# Crystals of space group C2/m and their Poisson's ratio, longitudinal speed of sound, transverse speed of sound and density

We calculated the Poisson's ratio, longitudinal speed of sound, transverse speed of sound and density of 9 crystals of space group C2/m with PET-OMAD-S. The runs were done in UPET. The table shows the results.

| crystal | Poisson's ratio | longitudinal speed of sound (km/s) | transverse speed of sound (km/s) | density (g/cm³) |
|---|---|---|---|---|
| Na2Ag4S3 | 0.36 | 3.25 | 1.5 | 5.400 |
| TaV4 | 0.44 | 4.63 | 1.6 | 9.165 |
| CsK2La3S6 | 0.29 | 4.06 | 2.2 | 3.856 |
| GeSnSeS3 | 0.23 | 4.20 | 2.5 | 4.696 |
| Na3YIn2S6 | 0.25 | 4.78 | 2.8 | 3.776 |
| ZrBe | 0.29 | 5.52 | 3.0 | 5.277 |
| HfTa4C5 | 0.27 | 5.94 | 3.4 | 14.327 |
| ZrNbN2 | 0.27 | 7.51 | 4.2 | 7.972 |
| Y9Sc2InN12 | 0.22 | 7.36 | 4.4 | 5.965 |

The Poisson's ratio ranges from 0.22 for Y9Sc2InN12 to 0.44 for TaV4. The transverse speed of sound and the Poisson's ratio tend to move in opposite directions. A higher transverse speed of sound mostly goes with a lower Poisson's ratio. One exception is HfTa4C5. It has a higher transverse speed of sound than GeSnSeS3 (3.4 km/s against 2.5 km/s), but a higher Poisson's ratio (0.27 against 0.23).